Calculated distance to the site's neighbours and change in volume per atom for point defects in crystals that contain strontium

For 9 point defects in crystals that contain strontium we calculated distance to the site's neighbours and change in volume per atom with CHGNet 0.3.0+D3(BJ), using the chgnet package, and collected the results in the table.

<table>
<tr><th>crystal</th><th>crystal structure</th><th>defect</th><th>mean distance to neighbours (Å)</th><th>change in volume (%)</th></tr>
<tr><td>BaSrTi2O6</td><td>Pmm2</td><td>Fe-doped, cell of 40 atoms</td><td>2.0325</td><td>0.335</td></tr>
<tr><td>BaSrMgTeO6</td><td>F-43m</td><td>8.33% N</td><td>2.0660</td><td>0.163</td></tr>
<tr><td>Sr2NiWO6</td><td>I4/m</td><td>Zn-doped, cell of 40 atoms</td><td>2.0856</td><td>0.512</td></tr>
<tr><td>Sr3Ti2O7</td><td>I4/mmm</td><td>In-doped, cell of 48 atoms</td><td>2.1082</td><td>2.109</td></tr>
<tr><td>Sr2TaAlO6</td><td>Fm-3m</td><td>16.7% S</td><td>2.5434</td><td>28.351</td></tr>
<tr><td>SrSnS3</td><td>Pnma</td><td>25% In</td><td>2.6343</td><td>0.140</td></tr>
<tr><td>Sr2NiTeO6</td><td>I4/m</td><td>K-doped, cell of 50 atoms</td><td>2.7855</td><td>-0.435</td></tr>
<tr><td>Ba5SrO6</td><td>C2/m</td><td>Rb-doped, cell of 24 atoms</td><td>2.9026</td><td>0.550</td></tr>
<tr><td>SrHfSb2Te2</td><td>Pmm2</td><td>S-doped, −0.75% biaxial strain in the (100) plane, cell of 24 atoms</td><td>3.3402</td><td>0.862</td></tr>
</table>

Knowing the distance to the site's neighbours of a crystal in this table tells little about its change in volume per atom. The change in volume per atom ranges from -0.435 % for K-doped Sr2NiTeO6 up to 28.351 % for Sr2TaAlO6 with 16.7% S.